# Crystals of space group P6_3/mmc compared by mean nearest-neighbour distance and density

In this section we look at 11 crystals of space group P6_3/mmc, whose mean nearest-neighbour distance and density were calculated with PET-OMat-S in UPET 0.3.1 and are given in the table below.

| crystal | mean nearest-neighbour distance (Å) | density (g/cm³) |
|---|---|---|
| Ag3As | 2.9320 | 9.146 |
| ScOs2 | 2.7153 | 13.979 |
| TiAlAg | 2.6884 | 6.033 |
| MgVAs2 | 2.5911 | 5.188 |
| Al3Ir | 2.5301 | 7.255 |
| ZrNi3 | 2.5295 | 8.488 |
| NdO | 2.4032 | 6.960 |
| YN | 2.3243 | 4.951 |
| Ti2SiC | 2.2642 | 4.347 |
| YCuO2 | 1.9458 | 4.921 |
| YAlO3 | 1.9458 | 4.535 |

In the table, ScOs2 has the highest density and Ti2SiC the lowest, with values of 13.979 g/cm³ and 4.347 g/cm³ respectively. We can see a general tendency here: where the mean nearest-neighbour distance is larger, the density is mostly higher as well. Looking closely, TiAlAg and ZrNi3 do not fit the pattern. The mean nearest-neighbour distance is 2.6884 Å for TiAlAg and 2.5295 Å for ZrNi3, while the density is 6.033 g/cm³ for TiAlAg and 8.488 g/cm³ for ZrNi3, so the density of TiAlAg is lower. A further exception appears when we compare MgVAs2 with NdO. Although MgVAs2 has a larger mean nearest-neighbour distance than NdO, 2.5911 Å as opposed to 2.4032 Å, its density is lower, at 5.188 g/cm³ compared with 6.960 g/cm³. The crystals ScOs2 and TiAlAg have nearly the same mean nearest-neighbour distance, 2.7153 Å and 2.6884 Å, yet their density differs clearly, at 13.979 g/cm³ for ScOs2 and 6.033 g/cm³ for TiAlAg. For the 3 crystals that contain yttrium, the mean density is 4.802 g/cm³, and for all the others it is 7.675 g/cm³.